Computed change in volume per atom and distance to the site's neighbours for a set of point defects in crystals that contain palladium

The table below gives the change in volume per atom and distance to the site's neighbours for 13 point defects in crystals that contain palladium. All values were obtained from PET-OMat-S calculations carried out in UPET 0.3.1.

| crystal | crystal structure | defect | change in volume (%) | mean distance to neighbours (Å) |
|---|---|---|---|---|
| SrPd2AsP | P4mm | 25% K | 0.045 | 3.3543 |
| LaInPd2 | P6_3/mmc | Sr-doped, cell of 32 atoms | 0.467 | 3.1910 |
| PdTe2 | Pa-3 | 6.25% Br | -0.188 | 2.9527 |
| CdPd5Se | P4/mmm | Mg-doped, cell of 28 atoms | -0.644 | 2.8442 |
| AuPd | R-3m | 6.25% Pt, +1% biaxial strain in the (0001) plane | -0.261 | 2.8322 |
| TaPd3 | I4/mmm | Ag-doped, cell of 36 atoms | 0.295 | 2.8245 |
| LiPd3 | Cu3Au type | In-doped, cell of 32 atoms | 2.100 | 2.8057 |
| LiPd2Ge | Heusler | Au-doped, cell of 32 atoms | 1.085 | 2.6714 |
| SrPd2As2 | I4/mmm | 25% Ag | 2.280 | 2.6644 |
| Fe4PdPt3 | Cmmm | 8.33% Ni | -1.130 | 2.6486 |
| Li2InPd | F-43m | Ga-doped, cell of 32 atoms | -1.763 | 2.6430 |
| CoNiPd | P-3m1 | 25% Zn | 1.631 | 2.6308 |
| BaPd2P2 | Fmmm | As-doped, cell of 30 atoms | 0.521 | 2.5346 |

Values of the change in volume per atom span the interval between -1.763 %, found for Ga-doped Li2InPd, and 2.280 %, found for SrPd2As2 with 25% Ag. The change in volume per atom and the distance to the site's neighbours vary largely independently of one another in the present data.